This table holds 19 crystals of space group C222. The minimum optical phonon frequency and Debye temperature shown for each were calculated with PBEsol in the unnamed code.

<table>
<tr><th>crystal</th><th>min. optical phonon at Γ (cm⁻¹)</th><th>elastic Debye temperature (K)</th></tr>
<tr><td>GaInSb2</td><td>25</td><td>175.0</td></tr>
<tr><td>Hf2TiO6</td><td>13</td><td>177.3</td></tr>
<tr><td>AlGa2In3Sb6</td><td>42</td><td>220.7</td></tr>
<tr><td>Ga2InSb3</td><td>42</td><td>226.5</td></tr>
<tr><td>AlGa2In3P6</td><td>73</td><td>357.1</td></tr>
<tr><td>Zr3HfO8</td><td>114</td><td>369.7</td></tr>
<tr><td>TaW2Ge6</td><td>103</td><td>415.6</td></tr>
<tr><td>Al5InP6</td><td>86</td><td>465.9</td></tr>
<tr><td>TaV2Ge6</td><td>95</td><td>475.2</td></tr>
<tr><td>Ti2NbGe6</td><td>98</td><td>504.1</td></tr>
<tr><td>W2MoSi6</td><td>156</td><td>591.6</td></tr>
<tr><td>TiTa2Si6</td><td>104</td><td>596.8</td></tr>
<tr><td>WMo2Si6</td><td>170</td><td>638.3</td></tr>
<tr><td>Ti2NbSi4Ge2</td><td>120</td><td>642.3</td></tr>
<tr><td>Ti2MoSi4Ge2</td><td>126</td><td>647.3</td></tr>
<tr><td>Ti2TaSi6</td><td>118</td><td>666.4</td></tr>
<tr><td>NbMo2Si6</td><td>177</td><td>702.1</td></tr>
<tr><td>TiNb2Si6</td><td>129</td><td>707.4</td></tr>
<tr><td>TiV2Si6</td><td>137</td><td>796.5</td></tr>
</table>

The highest Debye temperature in the table belongs to TiV2Si6 (796.5 K), the lowest to GaInSb2 (175.0 K). I see a tendency for Debye temperature and minimum optical phonon frequency to go up together, with some exceptions.

There are exceptions, such as Ti2TaSi6 and W2MoSi6: Ti2TaSi6 has the higher Debye temperature (666.4 K against 591.6 K), yet its minimum optical phonon frequency is lower (118 cm⁻¹ against 156 cm⁻¹). A mean Debye temperature of 207.4 K holds for the 3 crystals that contain antimony, and one of 547.1 K for all others.